For this exercise we took 19 crystals that contain oxygen and calculated their band gaps with PBE, using Quantum ESPRESSO 7.5. The results are in the table. Before these calculations, the crystal structures had been relaxed with LDA. We did not calculate the mean atomic mass. It came straight from the formula of each crystal.

```
crystal             band gap (eV)  mean atomic mass (u)
InAuO (Cmme)                 0.00                   109
HfTiPb2O6 (P4/mmm)           1.66                    74
ZrSnPb2O6 (R3m)              3.05                    72
HfWO4 (P2_1/c)               0.00                    71
NbWO4 (Cmmm)                 0.00                    57
W3MoO12 (P4/mmm)             0.30                    52
SnO2 (P3_221)                1.60                    50
NaLiTa2O6 (R3)               4.66                    49
BaTiO3 (P4mm)                1.91                    47
AuRuC2O6 (R-3)               0.00                    42
MoTeO6 (P4/mmm)              0.36                    40
AlGa2InO6 (R3)               2.97                    38
Al2GaInO6 (Cm)               2.81                    33
YAlO3 (P3m1)                 3.16                    33
LiLaP2O7 (I-4m2)             0.00                    29
VCoO4 (Cmmm)                 0.00                    29
VCrO4 (Cmmm)                 0.00                    28
TiO2 (I4_1/amd)              2.18                    27
Li2SO (P6_3mc)               0.00                    15
```

Two crystals with nearly equal mean atomic mass were ZrSnPb2O6 and HfWO4 (72 u and 71 u). Even so, the band gap of ZrSnPb2O6 was 3.05 eV and that of HfWO4 was 0.00 eV. We looked for a trend between the mean atomic mass and the band gap and did not find one in this table. Among the crystals, 3 contain aluminium. Their mean band gap was 2.98 eV, while the others had a mean band gap of 0.98 eV. The band gaps we obtained with PBE are likely to be smaller than measured band gaps, since this is usually the case for PBE.